**Computed values of maximum atomic spin moment, surface energy and mean nearest-neighbour distance: films with (110) faces**

The table lists maximum atomic spin moment, surface energy and mean nearest-neighbour distance for 11 films with (110) faces, calculated with PBEsol in the unnamed plane-wave code.

```
crystal        crystal structure    film  max. spin moment of an atom (μB)  surface energy (J/m²)  mean nearest-neighbour distance (Å)
Cr3Te4(110)                 C2/m   3.7 Å                               3.5                  0.558                                2.601
Ti3Sn(110)                 Fm-3m   9.2 Å                               0.8                  1.588                                2.743
FeRu2Pb(110)             Heusler  11.0 Å                               3.2                  1.656                                2.590
Al5Fe3(110)               P4/mmm   8.3 Å                               1.7                  2.079                                2.443
NiMoO4(110)                 Cmcm  14.1 Å                               1.6                  2.138                                1.788
AlFe(110)              CsCl type   6.2 Å                               1.7                  2.389                                2.448
CoNiCu(110)                 I4mm   7.0 Å                               1.8                  2.485                                2.387
Fe4CoPt5(110)             P4/mmm   5.7 Å                               3.1                  2.570                                2.618
Ni(110)                      fcc  18.4 Å                               0.8                  2.704                                2.413
Fe5CoNi4(110)               P2/m   6.4 Å                               2.9                  2.866                                2.393
EuB6(110)                  Pm-3m  11.7 Å                               6.6                  3.155                                1.846
```

No clear relation between surface energy and maximum atomic spin moment is seen in this table.